Table of films with (010) faces with computed surface energy and mean nearest-neighbour distance

For 16 films with (010) faces, we calculated surface energy and mean nearest-neighbour distance with MACE-MPA-0+D3(BJ) as implemented in MACE 0.3.16, and the results are collected below.

```
crystal	crystal structure	film	surface energy (J/m²)	mean nearest-neighbour distance (Å)
BaSr4O5(010)	Immm	7.8 Å	0.70	2.554
SrSO3(010)	P2_1/m	5.3 Å	0.73	1.736
Ta2As3P(010)	Cm	10.0 Å	2.17	2.528
Ga5AsP4(010)	Cm	7.9 Å	0.95	2.346
LiTaO3(010)	Cmcm	3.8 Å	2.99	1.918
ZrHfO4(010)	Pmmn	3.6 Å	1.17	2.001
CaCl2(010)	Pnnm	12.8 Å	0.39	2.692
Li2PdO2(010)	Immm	7.6 Å	1.17	1.941
SnSiO4(010)	Pc	5.3 Å	0.68	1.698
Na2PbO2(010)	P2_12_12_1	10.1 Å	0.85	2.233
Ga3SbAs2(010)	Cc	3.6 Å	0.63	2.491
ZnCd3O4(010)	C2/m	4.9 Å	1.36	2.061
ScAlN2(010)	C2/m	4.5 Å	3.08	1.992
Li2ZrO3(010)	C2/c	4.5 Å	2.66	2.041
HfTiO4(010)	Pc	9.8 Å	1.09	1.904
MgZnO2(010)	Cm	6.6 Å	1.47	1.927
```

The largest mean nearest-neighbour distance in the table belongs to CaCl2(010) (2.692 Å), the smallest to SnSiO4(010) (1.698 Å). For these crystals, the mean nearest-neighbour distance does not follow the surface energy in any consistent way.